### A comparison of density of states near the Fermi level, formation energy and mean nearest-neighbour distance across crystals that contain molybdenum

Calculations with r2SCAN, performed in GPAW, provide the density of states near the Fermi level, formation energy and mean nearest-neighbour distance of the 17 crystals that contain molybdenum gathered in the following table. The column for mean atomic mass is derived from the chemical formula rather than from the calculations.

| crystal | structure | DOS within 0.2 eV of the Fermi level (states/eV per atom) | mean atomic mass (u) | formation energy (eV/atom) | mean nearest-neighbour distance (Å) |
|---|---|---|---|---|---|
| ZrMoSi | P-62m | 1.018 | 71.75 | -0.678 | 2.64 |
| TaMoSi2 | R-3m | 0.823 | 83.27 | 0.128 | 2.52 |
| MoAs | I4_1md | 0.671 | 85.44 | -0.255 | 2.55 |
| Mo3Sb2 | R-3m | 0.664 | 106.27 | 0.094 | 2.76 |
| Pt2Mo | Immm | 0.604 | 162.04 | -0.374 | 2.73 |
| W2Mo3N5 | P-6m2 | 0.580 | 72.56 | -0.328 | 2.16 |
| Nb2Mo3 | C2/m | 0.557 | 94.73 | -0.082 | 2.72 |
| AgMo | Cmme | 0.553 | 101.91 | 0.271 | 2.69 |
| ZrMoSiGe | Pmmm | 0.521 | 71.97 | -0.212 | 2.67 |
| TaWMoP3 | Cm | 0.488 | 92.28 | -0.704 | 2.46 |
| W5Mo3 | P2 | 0.450 | 150.88 | -0.002 | 2.74 |
| TiMoSi2 | Pmm2 | 0.428 | 50.00 | -0.365 | 2.61 |
| CrMoO6 | P4/mmm | 0.428 | 30.49 | -1.536 | 1.83 |
| TiMoCN | R3m | 0.374 | 42.46 | -0.852 | 2.12 |
| HfW2MoN4 | P-3m1 | 0.335 | 87.27 | -0.596 | 2.19 |
| MoAsP | Cm | 0.267 | 67.28 | -0.382 | 2.46 |
| WMo3C4 | Pmm2 | 0.190 | 64.97 | -0.218 | 2.19 |

Of all entries, Mo3Sb2 shows the largest mean nearest-neighbour distance and CrMoO6 the smallest. On the whole, the mean atomic mass is higher where the mean nearest-neighbour distance is larger, although the trend is not strict.

An example of an exception is provided by TiMoSi2 and HfW2MoN4. The mean nearest-neighbour distance is larger for TiMoSi2 (2.61 Å) than for HfW2MoN4 (2.19 Å), but the mean atomic mass is lower for TiMoSi2, at 50.00 u against 87.27 u. Although the mean nearest-neighbour distance of Nb2Mo3 (2.72 Å) is close to that of W5Mo3 (2.74 Å), the mean atomic mass is quite different: 94.73 u for Nb2Mo3 against 150.88 u for W5Mo3.

The calculations leave open whether all of these crystals can be made. Several exist, so far, only on paper.